**The band gap, maximum atomic spin moment, formation energy and mean nearest-neighbour distance of crystals of space group R-3m that contain fluorine**

Collected here are the band gap, maximum atomic spin moment, formation energy and mean nearest-neighbour distance of 6 crystals of space group R-3m that contain fluorine, as obtained from PBEsol calculations in the unnamed plane-wave code.

| crystal | band gap (eV) | max. spin moment of an atom (μB) | formation energy (eV/atom) | mean nearest-neighbour distance (Å) |
|---|---|---|---|---|
| BaSrMn2F12 | 2.280 | 2.5 | -3.025 | 1.92 |
| BaReF6 | 1.592 | 1.7 | -2.783 | 2.06 |
| SrReF6 | 1.620 | 1.7 | -2.732 | 2.04 |
| CaReF6 | 1.558 | 1.7 | -2.638 | 2.03 |
| Cs2LiCoF6 | 0.000 | 3.0 | -2.456 | 2.18 |
| RePbF6 | 1.240 | 1.7 | -2.121 | 2.05 |

Where the band gap is larger, the formation energy is mostly lower. For SrReF6 and BaReF6 the tendency does not hold. With 1.620 eV, the band gap of SrReF6 is larger than the 1.592 eV of BaReF6, yet its formation energy, -2.732 eV/atom, is higher than -2.783 eV/atom. Along the series CaReF6 -2.638 eV/atom, SrReF6 -2.732 eV/atom, BaReF6 -2.783 eV/atom, in which one element moves down its group, the formation energy falls at each step. Of all the entries, RePbF6 reaches the highest formation energy and BaSrMn2F12 the lowest formation energy, at -2.121 eV/atom and -3.025 eV/atom respectively.